Calculated values of change in volume per atom and distance to the site's neighbours are given below for 14 point defects in crystals that contain gallium. All were obtained with SevenNet-l3i5 in SevenNet 0.13.0.

<table>
<tr><th>crystal</th><th>crystal structure</th><th>defect</th><th>change in volume (%)</th><th>mean distance to neighbours (Å)</th></tr>
<tr><td>Ga7Te10</td><td>R32</td><td>Si-doped, cell of 34 atoms</td><td>−0.42</td><td>2.6003</td></tr>
<tr><td>GaInTe2</td><td>I4/mcm</td><td>Cd-doped, cell of 32 atoms</td><td>−0.40</td><td>3.5392</td></tr>
<tr><td>MgGa3Ni4</td><td>R-3m</td><td>Si-doped, cell of 32 atoms</td><td>−0.37</td><td>2.4052</td></tr>
<tr><td>AlGa2In3P6</td><td>C2</td><td>Hg-doped, cell of 36 atoms</td><td>−0.31</td><td>2.5546</td></tr>
<tr><td>ZnGaTlO4</td><td>R3m</td><td>N-doped, cell of 28 atoms</td><td>0.25</td><td>2.0045</td></tr>
<tr><td>Ti10Ga6C</td><td>P-31m</td><td>3.33% Ta</td><td>0.41</td><td>2.7175</td></tr>
<tr><td>GaInAsP</td><td>Cm</td><td>S-doped, cell of 32 atoms</td><td>0.41</td><td>2.6036</td></tr>
<tr><td>ScZnGaO4</td><td>R3m</td><td>N-doped, cell of 28 atoms</td><td>0.52</td><td>2.1017</td></tr>
<tr><td>Ga3AlN4</td><td>P3m1</td><td>4.17% C</td><td>0.63</td><td>1.9590</td></tr>
<tr><td>GaMo2C</td><td>P6_3/mmc</td><td>Cd-doped, cell of 32 atoms</td><td>1.07</td><td>2.9735</td></tr>
<tr><td>GaCuO2</td><td>P6_3/mmc</td><td>25% Zn</td><td>1.13</td><td>2.0697</td></tr>
<tr><td>GaIn2P3</td><td>P3m1</td><td>Pb-doped, cell of 24 atoms</td><td>1.37</td><td>2.6596</td></tr>
<tr><td>AlGa5P6</td><td>P3m1</td><td>20% Sn</td><td>4.71</td><td>2.5913</td></tr>
<tr><td>Ga2TeS2</td><td>I4_1md</td><td>Pb-doped, cell of 30 atoms</td><td>4.90</td><td>2.8826</td></tr>
</table>

No consistent tendency linking the distance to the site's neighbours to the change in volume per atom is observed in the table. For Si-doped Ga7Te10 (2.6003 Å) and AlGa5P6 with 20% Sn (2.5913 Å), the distance to the site's neighbours is nearly the same, whereas the change in volume per atom is −0.42 % for the former and 4.71 % for the latter. The largest change in volume per atom in the table is found for Pb-doped Ga2TeS2 (4.90 %), the smallest for Si-doped Ga7Te10 (−0.42 %).